### Point defects in crystals that contain carbon, with calculated distance to the site's neighbours, maximum gap near the Fermi level and change in volume per atom

This page collects calculated values of distance to the site's neighbours, maximum gap near the Fermi level and change in volume per atom for 9 point defects in crystals that contain carbon. All calculations were carried out in GPAW with r2SCAN.

```
crystal  crystal structure                                                                defect  mean distance to neighbours (Å)  max. gap near the Fermi level (eV)  change in volume (%)
Na2PdC2              P-3m1  Sr-doped, −1.2% biaxial strain in the (0001) plane, cell of 30 atoms                            2.688                               1.040                -0.052
Si2GeC               I-42d                                            As-doped, cell of 32 atoms                            2.398                               0.499                -0.376
Si4SnC5               P3m1                                            Bi-doped, cell of 40 atoms                            2.237                               0.315                 1.319
ScAl3C3           P6_3/mmc                                            Sn-doped, cell of 42 atoms                            2.173                               0.410                 1.471
GeC                   P3m1                                                                 5% Sb                            2.088                               2.036                 1.617
SiGe5C6               P31m                                                                20% Al                            2.009                               0.264                 0.713
SiC                 P6_3mc                                            Al-doped, cell of 32 atoms                            1.977                               2.454                 1.028
Si4PbC5                I-4                                                                  5% N                            1.958                               2.326                -0.387
C                  diamond                                             B-doped, cell of 54 atoms                            1.580                               4.130                 0.585
```

Among the crystals listed, GeC with 5% Sb has the largest change in volume per atom, at 1.617 %, while Si4PbC5 with 5% N has the smallest, at -0.387 %. The maximum gaps near the Fermi level and changes in volume per atom listed here do not follow each other in any evident way.